**Results for crystals that contain silicon, volume per atom and density**

For 12 crystals that contain silicon I computed the volume per atom and density with PBEsol in GPAW 26.7.0, and the results are collected in the table below. The mean atomic mass given in the table is derived from the formula alone.

```
crystal             mean atomic mass (u)  volume per atom (Å³)  density (g/cm³)
TaPtSi2 (P4/mmm)                   108.0                 14.44           12.423
TaWSi4 (Cmmm)                       79.5                 13.91            9.490
ZrHfTi2Si4 (Pm)                     59.7                 15.89            6.240
TiVSiGe (Cm)                        49.9                 14.31            5.786
TaSi5SnC5 (P3m1)                    41.7                 12.62            5.485
Si3Ge2PbC2 (Cm)                     57.6                 17.88            5.348
Ti2V2Si3Ge (Pmmm)                   44.3                 13.80            5.332
TiSiGe2O8 (Pmmn)                    29.1                  9.34            5.175
Li2SiPb (P6_3/mmc)                  62.3                 21.76            4.753
VSi2 (I4/mmm)                       35.7                 12.61            4.702
WSi3O8 (C2)                         33.0                 16.30            3.363
Si15C (Amm2)                        27.1                 18.64            2.413
```

The density is highest for TaPtSi2, at 12.423 g/cm³, and lowest for Si15C, at 2.413 g/cm³. There is a general tendency for the density to be higher where the mean atomic mass is higher, with some exceptions. This does not hold for Li2SiPb and TaSi5SnC5: the mean atomic mass of Li2SiPb is higher (62.3 u compared with 41.7 u), but its density is lower, 4.753 g/cm³ against 5.485 g/cm³. The lower density of Li2SiPb is explained entirely by how much room its atoms take up. Its volume per atom is 21.76 Å³, against 12.62 Å³ for TaSi5SnC5, and since density is mean atomic mass divided by that volume, this outweighs the heavier atoms of Li2SiPb. VSi2 versus TiSiGe2O8 breaks the pattern too. Although VSi2 is the one with the higher mean atomic mass (35.7 u, where TiSiGe2O8 has 29.1 u), its density is lower, with 4.702 g/cm³ for VSi2 compared with 5.175 g/cm³ for TiSiGe2O8. What makes VSi2 the less dense crystal, despite its heavier atoms, is its volume per atom of 12.61 Å³, compared with 9.34 Å³ for TiSiGe2O8. Since density is mean atomic mass over volume per atom, the larger volume is the reason.